Exercise: comparing change in volume per atom and distance to the site's neighbours across point defects in crystals that contain sulfur

Using PBE+D3(BJ) as implemented in VASP 6.6.1, the change in volume per atom and distance to the site's neighbours were calculated for 9 point defects in crystals that contain sulfur. The results are shown below.

```
crystal    crystal structure                      defect  change in volume (%)  mean distance to neighbours (Å)
NbWS4                  P-6m2  Mo-doped, cell of 24 atoms                 -0.06                             2.42
Sn2SeS3                 P3m1  Bi-doped, cell of 24 atoms                  1.11                             3.07
MoTeS                  P-3m1  Se-doped, cell of 24 atoms                 -1.10                             2.53
In4Se3S                 C2/m                    12.5% Pb                  2.37                             2.85
Al2SeS                   R3m                    6.25% Fe                 -0.74                             2.38
ZrHfTi2S8               P2/m                    6.25% Cl                 -0.21                             2.61
Ga3InSe3S               P3m1                    16.7% Hg                  0.04                             2.68
W4Se7S                  P3m1  Ga-doped, cell of 36 atoms                  1.20                             2.61
Pt2Te2SeS                 Pm                    12.5% As                  0.22                             2.55
```

- On the whole, a larger distance to the site's neighbours goes with a larger change in volume per atom in this table.
- A case that runs against it is ZrHfTi2S8 with 6.25% Cl, whose distance to the site's neighbours of 2.61 Å exceeds the 2.55 Å of Pt2Te2SeS with 12.5% As, while its change in volume per atom of -0.21 % is smaller than the value for Pt2Te2SeS with 12.5% As, 0.22 %.
- The distance to the site's neighbours ranges from 2.38 Å for Al2SeS with 6.25% Fe up to 3.07 Å for Bi-doped Sn2SeS3.